Computed maximum zone-centre phonon frequency without LO shift, minimum optical phonon frequency and Fermi velocity of crystals of two elements

Using vdW-DF-cx within SIESTA 5.4.2, we calculated the maximum zone-centre phonon frequency without LO shift, minimum optical phonon frequency and Fermi velocity of 15 crystals of two elements. The results are collected in the table.

```
crystal	structure	max. phonon at Γ, no LO shift (cm⁻¹)	min. optical phonon at Γ (cm⁻¹)	mean Fermi velocity (×10⁵ m/s)
CoO2	CdI2 type	567.0	458	1.594
Ca2N	R-3m	412.8	174	4.878
MoP	WC type	411.4	410	6.233
TiSi2	fluorite	302.4	210	3.548
Co2Ag	CdI2 type	289.6	79	4.086
Ni3Pt	Cu3Au type	289.1	175	2.539
NiSe2	CdI2 type	274.3	130	4.954
ZrS2	fluorite	271.0	152	3.263
TiCu	WC type	265.7	112	2.959
WMo	Cmme	259.9	106	7.373
CuSn	NiAs type	231.4	113	11.412
YI	P-3m1	205.2	36	2.089
PtTe2	CdI2 type	167.4	100	5.908
ZrSe2	fluorite	165.3	120	3.118
In2Ge	antifluorite	104.5	93	8.620
```

Of all entries, CoO2 shows the highest maximum zone-centre phonon frequency without LO shift, 567.0 cm⁻¹, whereas the maximum zone-centre phonon frequency without LO shift of In2Ge, 104.5 cm⁻¹, is the lowest. Crystals with a higher maximum zone-centre phonon frequency without LO shift tend to have a higher minimum optical phonon frequency. One departure from the trend concerns Co2Ag and ZrSe2: the maximum zone-centre phonon frequency without LO shift of Co2Ag is higher (289.6 cm⁻¹ versus 165.3 cm⁻¹), yet its minimum optical phonon frequency (79 cm⁻¹) is lower than that of ZrSe2 (120 cm⁻¹). The comparison of Ca2N with MoP is instructive: the maximum zone-centre phonon frequency without LO shift is practically equal (412.8 cm⁻¹ versus 411.4 cm⁻¹), while the minimum optical phonon frequency differs clearly (174 cm⁻¹ versus 410 cm⁻¹).